Table of band gap and surface energy relative to the bulk and H2 for films with (110) faces

Using GPAW with PBE, band gap and surface energy relative to the bulk and H2 were calculated for 9 films with (110) faces. The table gives the results.

| crystal | crystal structure | film | band gap (eV) | surface energy against bulk and H2 (J/m²) |
|---|---|---|---|---|
| SiGe(110) | zinc blende | 15.8 Å, H-capped | 0.92 | 0.230 |
| SnC(110) | zinc blende | 7.2 Å, H-capped | 2.03 | −0.240 |
| SiC(110) | zinc blende | 4.7 Å, H-capped | 2.72 | −0.091 |
| Ge(110) | Ia-3 | 10.0 Å, H-capped | 0.00 | 0.411 |
| C(110) | diamond | 11.4 Å, H-capped | 2.05 | −0.807 |
| Si2Sn(110) | Imma | 3.9 Å, H-capped | 2.99 | 0.191 |
| Sn(110) | diamond | 18.8 Å, H-capped | 0.00 | 0.461 |
| Si(110) | diamond | 3.9 Å, H-capped | 2.15 | 0.129 |
| GeSn(110) | zinc blende | 11.0 Å, H-capped | 0.33 | 0.424 |

Of all entries, Sn(110) has the highest surface energy relative to the bulk and H2 (0.461 J/m²) and C(110) the lowest (−0.807 J/m²). The surface energy relative to the bulk and H2 mostly runs against the band gap here, with some exceptions. Si2Sn(110) and SnC(110) go against this: Si2Sn(110) has the larger band gap (2.99 eV against 2.03 eV), yet its surface energy relative to the bulk and H2 is higher, 0.191 J/m² against −0.240 J/m². Mean surface energy relative to the bulk and H2: −0.379 J/m² for the 3 crystals that contain carbon, 0.308 J/m² for all others. Compare SnC(110) and C(110). Their band gaps almost match (2.03 eV, 2.05 eV), while their surface energies relative to the bulk and H2 differ clearly (−0.240 J/m², −0.807 J/m²).